## Bulk modulus, formation energy, shear modulus and Debye temperature of crystals that contain caesium

For 10 crystals that contain caesium I ran AM05 calculations in SIESTA to get the bulk modulus, formation energy, shear modulus and Debye temperature. The values are in the table. Not all of these crystals are known to be makeable. Calculations like these cannot settle that, and some exist only on paper.

| crystal | structure | bulk modulus (GPa) | formation energy (eV/atom) | shear modulus (GPa) | elastic Debye temperature (K) |
|---|---|---|---|---|---|
| CsMg4As2P | P4/mmm | 29.16 | -0.662 | 21.2 | 282.93 |
| Cs4I3Br | Im-3m | 11.86 | -1.907 | 7.4 | 118.57 |
| CsRbCd2Br6 | Fm-3m | 24.88 | -1.354 | 11.9 | 167.04 |
| CsLiWO4 | F-43m | 37.82 | -2.349 | 9.0 | 175.81 |
| CsLiCrO4 | F-43m | 35.13 | -2.215 | 7.4 | 193.06 |
| CsK2P | Heusler | 17.26 | -0.267 | 8.9 | 177.09 |
| CsK3Au4 | Im-3m | 14.90 | -0.122 | 8.8 | 118.61 |
| Cs3KAu4 | Im-3m | 11.83 | -0.185 | 8.3 | 108.19 |
| Cs4IBr3 | Im-3m | 13.47 | -1.998 | 8.2 | 129.26 |
| CsLiMoO4 | F-43m | 36.06 | -2.285 | 8.8 | 197.40 |

The Debye temperature runs from 108.19 K for Cs3KAu4 up to 282.93 K for CsMg4As2P. The Debye temperature and the bulk modulus tend to rise together in this table, although a few rows break the pattern. I note CsMg4As2P as an exception. Against CsLiWO4, it has the higher Debye temperature (282.93 K against 175.81 K), while its bulk modulus is lower (29.16 GPa against 37.82 GPa). I split the table: the 3 crystals that contain potassium average 134.63 K in Debye temperature, the remaining ones 180.58 K. Replacing one element by the next in its group, CsLiCrO4 193.06 K, CsLiMoO4 197.40 K, CsLiWO4 175.81 K, changes the Debye temperature without a consistent direction. CsLiWO4 and CsK2P have nearly the same Debye temperature (175.81 K and 177.09 K), but clearly different bulk moduli (37.82 GPa and 17.26 GPa).